This table gives the Fermi velocity and volume per atom of 14 crystals that contain bromine. The values are results of calculations with PBEsol in the unnamed plane-wave code.

\begin{tabular}{lrrr}
\hline
crystal & structure & mean Fermi velocity (×10⁵ m/s) & volume per atom (Å³) \\
\hline
In2BiBr & Imm2 & 7.032 & 30.1 \\
CaMnBiBr & Pmm2 & 1.823 & 28.5 \\
CaMnSbBr & Pmm2 & 2.145 & 27.4 \\
LuBr2 & fluorite & 3.641 & 26.0 \\
CaVAsBr & Pmm2 & 2.784 & 24.0 \\
CaMnAsBr & Pmm2 & 2.951 & 23.5 \\
CaTiAsBr & Pmm2 & 2.644 & 22.4 \\
CaZrAsBr & Pmmm & 5.066 & 22.4 \\
CaHfAsBr & Pmm2 & 5.581 & 22.4 \\
CaMnPBr & P4/mmm & 3.323 & 22.1 \\
Ni2BiBr & P-4m2 & 1.609 & 20.9 \\
Ta2Br & C2/m & 4.046 & 18.6 \\
Ni2AsBr & P-6m2 & 3.298 & 15.7 \\
Ti2BrN & P-6m2 & 2.975 & 13.1 \\
\hline
\end{tabular}

Of all entries, In2BiBr has the highest Fermi velocity (7.032 ×10⁵ m/s). At the other end stands Ni2BiBr, with 1.609 ×10⁵ m/s. The table gives no sign of a clear link between the volume per atom and the Fermi velocity. Going down the group in the series CaMnAsBr 2.951 ×10⁵ m/s, CaMnSbBr 2.145 ×10⁵ m/s, CaMnBiBr 1.823 ×10⁵ m/s, the Fermi velocity falls steadily.